For 16 crystals of space group I-42m, the band gaps shown below come from calculations with G0W0@PBE, run in VASP. Structural relaxation was done beforehand, with PBEsol. The mean atomic mass is not a result of the calculations. It follows directly from the chemical formula.

```
crystal,mean atomic mass (u),band gap (eV)
CaLi2SiO4,18,7.94
ZnBe3O4,20,6.83
Na3VO4,23,6.24
YScAl2O6,28,5.10
SrZrAl2O6,33,4.48
Si7Ge,34,0.97
Zr3TiO8,37,5.14
SrLi2GeS4,38,3.66
SrLi2SnS4,44,3.94
Al4As3P,45,2.01
Hf3TiO8,59,5.44
ZrHf3O8,63,6.01
K2AlInTe4,91,2.20
ZrHf2TiSe8,94,1.08
InCd2AgSe4,95,0.83
AlGaIn2Sb4,102,0.67
```

By and large, the higher the mean atomic mass, the smaller the band gap. ZrHf3O8 and Si7Ge go against this tendency. ZrHf3O8 has the higher mean atomic mass (63 u against 34 u), yet its band gap is larger than that of Si7Ge: 6.01 eV compared with 0.97 eV. Hf3TiO8 and SrZrAl2O6 break the pattern too: Hf3TiO8 has the higher mean atomic mass of the two (59 u against 33 u), yet its band gap of 5.44 eV is larger than the 4.48 eV of SrZrAl2O6.